Using r2SCAN in the unnamed plane-wave code, we obtain the density, transverse speed of sound, Poisson's ratio and Young's modulus of 10 crystals of space group I4/mmm. The table below lists the results.

```
crystal,density (g/cm³),transverse speed of sound (km/s),Poisson's ratio,Young's modulus (GPa)
TaW2,18.42,2.60,0.3047,325.0
Nb2W3,14.74,2.65,0.3211,273.8
NbMo2,9.64,3.26,0.3133,268.4
Al4Co2AgRu,7.03,3.80,0.2626,256.9
TiMo2,8.46,3.28,0.3046,237.9
Ba3Sn2O7,6.81,3.17,0.2686,173.8
ThPd2Ge2,10.36,2.17,0.3429,131.3
TaNb2,11.27,1.95,0.3920,119.8
Cu5Ag3,9.71,2.14,0.3512,119.7
Ba8Sb4H2O,5.16,2.05,0.2420,54.1
```

- The table shows a general tendency for the Poisson's ratio to increase along with the density, although not in every case.
- The tendency does not hold for TaW2 and Cu5Ag3. With 18.42 g/cm³ against 9.71 g/cm³, TaW2 has the higher density, yet its Poisson's ratio is lower: 0.3047 against 0.3512.
- TaW2 has the highest density in the table, 18.42 g/cm³, and Ba8Sb4H2O has the lowest, 5.16 g/cm³.